Listed in the table are the change in volume per atom, substitution energy and maximum gap near the Fermi level of 12 lutetium-doped crystals, computed with PBEsol using the unnamed code.

```
crystal     crystal structure                      defect  change in volume (%)  substitution energy (eV)  max. gap near the Fermi level (eV)
Sr2GeS4                P2_1/m  Lu-doped, cell of 28 atoms                 -2.53                     1.591                               1.069
PbTiO3                   P4mm  Lu-doped, cell of 40 atoms                  4.16                     1.499                               1.880
Sr3V2O8                  R-3m  Lu-doped, cell of 26 atoms                 -2.57                     1.097                               3.375
ZrSO                   P4/nmm  Lu-doped, cell of 24 atoms                  1.15                     0.640                               0.828
RbLaS2                   R-3m  Lu-doped, cell of 28 atoms                 -2.13                     0.387                               2.444
SrSc2O4                  Cmcm  Lu-doped, cell of 42 atoms                  1.04                     0.239                               2.696
BaTiO3                    R3m  Lu-doped, cell of 45 atoms                 -1.23                     0.210                               2.173
Y2O3                     C2/m  Lu-doped, cell of 30 atoms                 -0.52                     0.166                               3.989
ScSbO4                    I-4  Lu-doped, cell of 48 atoms                  1.25                     0.085                               3.605
La2O3                    Ia-3  Lu-doped, cell of 40 atoms                 -1.57                    -0.033                               3.222
ZnSnP2                  I-42d  Lu-doped, cell of 40 atoms                  0.52                    -0.555                               0.944
Cu2ZnSnSe4                I-4  Lu-doped, cell of 32 atoms                  0.28                    -2.257                               0.214
```

Lu-doped PbTiO3 stands out with the largest change in volume per atom in the table (4.16 %), while the smallest change in volume per atom belongs to Lu-doped Sr3V2O8 (-2.57 %). In this table the change in volume per atom and the maximum gap near the Fermi level show no clear relation to each other. Although the change in volume per atom is almost equal for Lu-doped Sr2GeS4 (-2.53 %) and Lu-doped Sr3V2O8 (-2.57 %), their maximum gap near the Fermi level differs clearly, 1.069 eV against 3.375 eV. Two conventions apply to the defects: they are neutral, and their energies are for atoms exchanged with the pure elements.